## Worked example: change in volume per atom, distance to the site's neighbours and substitution energy of indium-doped crystals

Below you will find 8 indium-doped crystals, together with their change in volume per atom, distance to the site's neighbours and substitution energy. These numbers were calculated using UPET and PET-OMat-S.

```
crystal    crystal structure                      defect  change in volume (%)  mean distance to neighbours (Å)  substitution energy (eV)
SrF2                fluorite  In-doped, cell of 24 atoms                 -1.00                           2.5018                       6.0
Si4Ge                   Imma  In-doped, cell of 30 atoms                  1.77                           2.5519                       1.2
CaGe2                 P6_3mc  In-doped, cell of 24 atoms                  1.95                           2.6812                       0.5
MgZnSe2                 P3m1  In-doped, cell of 36 atoms                  1.90                           2.6951                       0.9
HfGeO4                 F-43m  In-doped, cell of 24 atoms                 -9.00                           2.0638                       8.3
Na3ScCl6              P2_1/c  In-doped, cell of 40 atoms                  0.57                           2.5546                       4.1
Ga2AsP                  P3m1  In-doped, cell of 36 atoms                  1.34                           2.6065                       0.5
Si2GeSnC2               P3m1  In-doped, cell of 36 atoms                  1.28                           2.2054                       1.5
```

Broadly speaking, where the change in volume per atom is larger, the substitution energy is lower. Compared with In-doped Ga2AsP, In-doped MgZnSe2 has the larger change in volume per atom (1.90 % against 1.34 %), yet its substitution energy of 0.9 eV is higher than the 0.5 eV of In-doped Ga2AsP. The largest change in volume per atom in this table is that of In-doped CaGe2, 1.95 %, while the smallest is that of In-doped HfGeO4, -9.00 %. Each defect is neutral, and its energy is given for atoms exchanged with the pure elements.